**Crystals that contain antimony: effective electron mass, minimum direct gap and effective hole mass**

The effective electron mass, minimum direct gap and effective hole mass given here for 6 crystals that contain antimony were calculated, with HLE16 as the method and VASP 6.6.1 as the code. We did not relax the structures with the same method: that step was done with r2SCAN. The mean atomic mass is not a result of the calculations. It follows directly from the formula.

```
crystal	structure	electron mass (mₑ)	minimum direct gap (eV)	mean atomic mass (u)	hole mass (mₑ)
LiLuRhSb	F-43m	0.3	0.5	102	0.2
Hf2AlPt2Sb	I-42d	0.8	0.8	149	0.8
LiScRhSb	F-43m	0.5	1.0	69	0.4
Al4SbAs2P	R3m	0.2	1.1	51	0.3
Ga6SbAsP4	C222	0.1	1.3	62	0.2
Al6SbAsP4	C222	0.3	2.2	40	0.4
```

As a rule, the mean atomic mass tends to be lower where the minimum direct gap is larger. Against the tendency, the mean atomic mass of Hf2AlPt2Sb is higher than that of LiLuRhSb (149 u against 102 u), even though Hf2AlPt2Sb has the larger minimum direct gap (0.8 eV against 0.5 eV). Of all entries, Al6SbAsP4 has the largest minimum direct gap (2.2 eV), while LiLuRhSb has the smallest (0.5 eV). For the 3 entries that contain phosphorus, the minimum direct gap averages 1.5 eV. The remaining entries average 0.8 eV.